The following table holds lattice parameter c and volume per atom of 8 crystals of space group Pmc2_1 that contain silicon, as computed with LDA in VASP 6.6.1. Mean atomic mass needs no calculation. The formula fixes it.

```
crystal     c (Å)  volume per atom (Å³)  mean atomic mass (u)
Ni2SiGe    5.1384                  12.2                 54.53
CoPdSi2    5.3029                  12.7                 55.38
SiGeSn2N4  4.9661                  12.9                 49.27
NiPdSi2    5.3136                  13.0                 55.32
VPt2Si3    5.3762                  13.9                 87.56
HfTi3Si4   6.5259                  14.8                 54.30
TaPt2Si3   5.4552                  14.9                109.23
NbPt2Si3   5.4585                  14.9                 94.55
```

We see a general tendency for a larger volume per atom to go with a larger lattice parameter c. TaPt2Si3 and HfTi3Si4 do not fit the tendency. With the larger volume per atom (14.9 Å³ against 14.8 Å³), TaPt2Si3 still has the smaller lattice parameter c (5.4552 Å against 6.5259 Å). Among these crystals, 3 contain platinum. Their volume per atom averages 14.6 Å³, while the rest average 13.1 Å³.

Volumes from LDA usually come out slightly smaller than measured ones, which makes the densities slightly too high.